Crystals of space group R3m: Debye temperature, density and elastic constant C44

Listed here are 7 crystals of space group R3m with their Debye temperature, density and elastic constant C44, as calculated with optB88-vdW in SIESTA.

| crystal | elastic Debye temperature (K) | density (g/cm³) | C44 (GPa) |
|---|---|---|---|
| AlBP2 | 687 | 2.5 | 61.9 |
| GaBAsP | 497 | 4.4 | 59.3 |
| GaInSbP | 262 | 4.9 | 24.7 |
| GaBN2 | 793 | 5.1 | 126.8 |
| InBSbP | 337 | 5.1 | 33.9 |
| ZnSe | 261 | 5.1 | 24.3 |
| ZnTe | 215 | 5.5 | 19.4 |

Sorted by elastic constant C44, the crystals stand in exactly the same order as sorted by Debye temperature, without exception. Among the crystals that contain boron, 4 in all, the Debye temperature averages 578 K. The remaining crystals average 246 K.